## Crystals of three elements: minimum optical phonon frequency, maximum zone-centre phonon frequency without LO shift, density and elastic constant C12

For 19 crystals of three elements, minimum optical phonon frequency, maximum zone-centre phonon frequency without LO shift, density and elastic constant C12 were computed at the PET-OMat-S level with UPET 0.3.1, as listed below.

| crystal | structure | min. optical phonon at Γ (cm⁻¹) | max. phonon at Γ, no LO shift (cm⁻¹) | density (g/cm³) | C12 (GPa) |
|---|---|---|---|---|---|
| Mg2TeSe | R3m | 43.95 | 287.49 | 3.46 | 30.50 |
| KMgBi | P4/nmm | 50.77 | 233.52 | 4.34 | 8.56 |
| Ti6AlNi | Pm-3 | 122.74 | 311.21 | 4.88 | 69.56 |
| LaAl2As2 | P-3m1 | 107.09 | 286.52 | 4.97 | 57.02 |
| MgHfAs2 | I-42d | 64.46 | 240.59 | 5.23 | 44.79 |
| RbTaBr3 | P6_3/mmc | -132.90 | 188.73 | 5.32 | 16.87 |
| Ti2BrN | P-6m2 | 173.51 | 426.21 | 5.75 | 64.27 |
| MgZn2Ni | P4/mmm | 130.82 | 230.61 | 6.08 | 89.87 |
| MgRhGe3 | I4mm | 64.41 | 240.62 | 6.12 | 81.43 |
| Tl2GeTe | I-42d | 24.80 | 190.62 | 6.85 | 23.27 |
| Mg2AuGe | F-43m | 56.11 | 242.03 | 6.97 | 74.50 |
| Zn2CrFe | P4/mmm | 163.96 | 240.53 | 7.34 | 123.69 |
| In2CuSn | P4/mmm | -31.37 | 109.38 | 7.55 | 31.01 |
| HgPb3Se4 | R-3m | 16.58 | 146.40 | 8.27 | 81.50 |
| AgPd2Sn | P-6m2 | 119.13 | 183.89 | 9.13 | 103.77 |
| FeNi2Pd | P4/mmm | 145.89 | 253.17 | 9.44 | 132.22 |
| Mn3Rh3Sn2 | P4mm | 95.36 | 228.78 | 9.52 | 54.12 |
| CoNiMo6 | Pm-3 | 116.03 | 285.57 | 9.93 | 153.80 |
| TaW2N3 | R32 | 156.94 | 520.76 | 15.43 | 204.76 |

Crystals with a higher elastic constant C12 mostly have a higher minimum optical phonon frequency as well. CoNiMo6 and Ti2BrN go against this: CoNiMo6 has the higher elastic constant C12 (153.80 GPa against 64.27 GPa), yet its minimum optical phonon frequency is lower, 116.03 cm⁻¹ against 173.51 cm⁻¹. The same holds for HgPb3Se4 and MgHfAs2. With 81.50 GPa, HgPb3Se4 has a higher elastic constant C12 than MgHfAs2 at 44.79 GPa, but its minimum optical phonon frequency of 16.58 cm⁻¹ is lower than the value of 64.46 cm⁻¹ found for MgHfAs2. The 4 crystals that contain nickel have a mean elastic constant C12 of 111.36 GPa, the others one of 66.67 GPa. Of all entries, TaW2N3 reaches the highest elastic constant C12 (204.76 GPa), while KMgBi has the lowest (8.56 GPa).

Phonon table: negative frequencies stand for imaginary ones. Where they appear, the structure is not stable in this arrangement.